This table covers 18 crystals that contain copper. The columns give Fermi velocities, calculated with LDA in SIESTA 5.4.2. Before these calculations, the structures had been relaxed with PBEsol. The mean atomic mass follows directly from the formula. It was not calculated.

| crystal | structure | mean Fermi velocity (×10⁵ m/s) | mean atomic mass (u) |
|---|---|---|---|
| CuScO2 | P4/mmm | 5.4 | 35.12 |
| Cu2PF | R-3m | 5.9 | 44.27 |
| AlCoCu | half-Heusler | 3.1 | 49.82 |
| InCuO2 | P4mm | 5.8 | 52.59 |
| TiCu | Pmma | 2.7 | 55.71 |
| TiCu | WC type | 2.9 | 55.71 |
| VCu2 | Immm | 2.7 | 59.34 |
| AlCuRh | P3m1 | 5.7 | 64.48 |
| ScCu2Pd | P4/mmm | 3.1 | 69.62 |
| GaCuSe2 | P3m1 | 2.6 | 72.80 |
| NiCuRu | I4mm | 2.9 | 74.44 |
| InNiCu2 | F-43m | 8.4 | 75.15 |
| NbCu | NiAs type | 2.7 | 78.23 |
| CrCuTeSe | P3m1 | 3.4 | 80.53 |
| TiCu2Au | P4/mmm | 2.3 | 92.98 |
| In2CuRh | P4/mmm | 5.7 | 99.02 |
| ZnCuPt2 | Heusler | 10.1 | 129.77 |
| Ta2CuIr | I4/mmm | 4.5 | 154.42 |

- ZnCuPt2 has the highest Fermi velocity in the table, 10.1 ×10⁵ m/s. The lowest Fermi velocity belongs to TiCu2Au, with 2.3 ×10⁵ m/s.
- In this table, the Fermi velocity does not follow the mean atomic mass in any clear way.
- Split the table by whether the crystals contain indium. The 3 that do have a mean Fermi velocity of 6.6 ×10⁵ m/s. The others have a mean of 4.0 ×10⁵ m/s.
- The mean atomic mass is almost equal for NiCuRu (74.44 u) and InNiCu2 (75.15 u). The Fermi velocity is not: 2.9 ×10⁵ m/s for NiCuRu, 8.4 ×10⁵ m/s for InNiCu2.